Mean nearest-neighbour distance and surface energy of films with (0001) faces that contain oxygen

Calculated values of mean nearest-neighbour distance and surface energy for 10 films with (0001) faces that contain oxygen follow. Method: PET-OMat-S, program: UPET 0.3.1.

\begin{tabular}{lrrrr}
\hline
crystal & crystal structure & film & mean nearest-neighbour distance (Å) & surface energy (J/m²) \\
\hline
SiO2(0001) & P3\_221 & 5.5 Å & 1.58 & 2.2 \\
GeO2(0001) & P3\_121 & 5.7 Å & 1.71 & 1.5 \\
AlCoO3(0001) & R-3 & 4.3 Å & 1.76 & 1.7 \\
TiNiO3(0001) & R-3 & 4.6 Å & 1.83 & 1.8 \\
TiZnO3(0001) & R-3 & 9.2 Å & 1.90 & 0.5 \\
VAlO3(0001) & R-3 & 9.1 Å & 1.90 & 1.4 \\
MgCuO3(0001) & R-3 & 4.6 Å & 1.93 & 1.0 \\
LiNbO3(0001) & R-3 & 9.4 Å & 1.94 & 0.2 \\
ZnSnO3(0001) & R-3 & 4.8 Å & 1.95 & 0.3 \\
Y2O3(0001) & R-3c & 14.9 Å & 2.20 & 1.3 \\
\hline
\end{tabular}

The mean nearest-neighbour distance and the surface energy tend to move in opposite directions across the table. Compare TiNiO3(0001) with GeO2(0001): mean nearest-neighbour distance 1.83 Å and 1.71 Å, surface energy 1.8 J/m² and 1.5 J/m². Here the larger mean nearest-neighbour distance comes with the higher surface energy. The mean nearest-neighbour distance is largest for Y2O3(0001) at 2.20 Å and smallest for SiO2(0001) at 1.58 Å.